The table lists the band gaps of 9 crystals of space group Pm that contain nitrogen, calculated with r2SCAN+rVV10 in VASP. Atomic positions and cell parameters were taken from earlier relaxations with PBEsol. Unlike the other columns, the mean atomic mass was derived from the formula.

```
crystal     mean atomic mass (u)  band gap (eV)
ZrSi4GeN8                     28            3.1
Si3Ge2SnN8                    33            2.9
YSc4In3N8                     45            1.6
Si2PbN4                       46            1.1
AlGaIn2N4                     48            0.9
AlIn2BN4                      40            0.9
Cs2K2NCl                      66            0.0
GaInAsN                       68            0.0
Hf4Nb2C3N3                    81            0.0
```

In general, the mean atomic mass is lower where the band gap is larger. Si2PbN4 and AlIn2BN4 do not follow this trend. Si2PbN4 has the larger band gap (1.1 eV against 0.9 eV), but its mean atomic mass is higher (46 u against 40 u). The mean band gap is 2.4 eV over the 3 entries that contain silicon and 0.6 eV over all other entries.